**Crystals of three elements: calculated volume per atom and Grüneisen parameter**

For each of 8 crystals of three elements, the workflow calculated the volume per atom and Grüneisen parameter with PET-OMAD-S, using UPET 0.3.1. The results are collected in the following table.

```
crystal,structure,volume per atom (Å³),Grüneisen parameter at 300 K
Ti2CN,P4/mmm,9.55,1.8
Cd3SnSe4,P4/mmm,23.25,2.0
CsCdF3,cubic perovskite,17.80,1.3
Na4HF3,Pm-3m,12.75,1.7
Mg2AgRh,Heusler,15.85,2.0
LaIrSi3,I4mm,17.67,2.1
HfNbC2,P4/mmm,11.57,1.8
Ga2InSb3,Imm2,30.44,0.6
```

In this table, Grüneisen parameter and volume per atom show no clear relation to each other. The largest Grüneisen parameter in this set belongs to LaIrSi3 (2.1), and the smallest Grüneisen parameter belongs to Ga2InSb3 (0.6).